# Calculated band gap, formation energy, volume per atom and density across crystals of space group C2/m that contain oxygen

The table lists 8 crystals of space group C2/m that contain oxygen. For each one it gives the band gap, formation energy, volume per atom and density. All values were calculated with r2SCAN in the unnamed code.

| crystal | band gap (eV) | formation energy (eV/atom) | volume per atom (Å³) | density (g/cm³) |
|---|---|---|---|---|
| Li3InCo2O6 | 1.903 | −1.7595 | 8.95 | 5.406 |
| Ca2Ge3O8 | 3.891 | −2.3639 | 11.64 | 4.676 |
| Hf2N2O | 2.389 | −2.3995 | 11.85 | 11.238 |
| V3WO8 | 0.000 | −2.5646 | 10.32 | 6.231 |
| LiNbO3 | 4.080 | −2.7382 | 12.07 | 4.069 |
| LuGaO3 | 3.458 | −2.9650 | 12.93 | 7.520 |
| TaNbO5 | 2.309 | −2.9680 | 13.81 | 6.079 |
| Sr2Nb2O7 | 4.538 | −3.1292 | 17.84 | 4.003 |

Sr2Nb2O7 has the largest volume per atom in the table, at 17.84 Å³. Li3InCo2O6 has the smallest, at 8.95 Å³. The formation energy and the volume per atom tend to move in opposite directions. Where the formation energy is higher, the volume per atom is usually smaller. Ca2Ge3O8 and V3WO8 go against the trend. The formation energy is −2.3639 eV/atom for Ca2Ge3O8 and −2.5646 eV/atom for V3WO8. But the volume per atom is 11.64 Å³ for Ca2Ge3O8 and 10.32 Å³ for V3WO8, so it is larger for Ca2Ge3O8. Split the table in two. The 3 crystals that contain niobium average 14.57 Å³ in volume per atom, the rest 11.14 Å³.